# Vanadium-doped crystals, distance to the site's neighbours, change in volume per atom and substitution energy

For 14 vanadium-doped crystals I calculated the distance to the site's neighbours, change in volume per atom and substitution energy with PET-MAD-S 1.6, using UPET. The results are in the table below.

```
crystal    crystal structure                                                               defect  mean distance to neighbours (Å)  change in volume (%)  substitution energy (eV)
Ta2NbC3                P-3m1                                            V-doped, cell of 24 atoms                            2.176                -1.607                      0.36
ZrTaN2                 P-6m2                                            V-doped, cell of 36 atoms                            2.220                -1.263                      1.70
TaMoN                 P4/nmm                                            V-doped, cell of 24 atoms                            2.193                -1.246                      0.31
Na2TiCuS4              P-6m2                                            V-doped, cell of 32 atoms                            2.244                -1.156                      1.17
TaN                  WC type                                            V-doped, cell of 36 atoms                            2.213                -1.000                     -0.17
Ta2W                  P4/mmm                                            V-doped, cell of 24 atoms                            2.821                -0.972                      0.06
NbB2                  P6/mmm                                            V-doped, cell of 54 atoms                            2.414                -0.912                      0.20
NbRu3             Cu3Au type                                            V-doped, cell of 32 atoms                            2.688                -0.808                      0.43
TaP                   I4_1md                                            V-doped, cell of 36 atoms                            2.472                -0.711                      0.29
ReO3                  P6_322  V-doped, +1.5% biaxial strain in the (0001) plane, cell of 24 atoms                            1.892                -0.591                     -1.78
TaAs                  I4_1md                                            V-doped, cell of 36 atoms                            2.563                -0.591                      0.24
W2MoSi6                 C222                                            V-doped, cell of 36 atoms                            2.581                -0.535                     -0.24
TiW7                    P2/m                                            V-doped, cell of 32 atoms                            2.719                -0.476                      0.08
TaSiC2                  P3m1                                            V-doped, cell of 36 atoms                            2.007                 0.307                     -0.25
```

In this set, change in volume per atom and distance to the site's neighbours do not seem to be related in any clear way. Of all entries, V-doped Ta2W has the largest distance to the site's neighbours, at 2.821 Å, and V-doped ReO3 has the smallest, at 1.892 Å. The defect energies assume neutral defects and atoms taken from or given to the pure elements.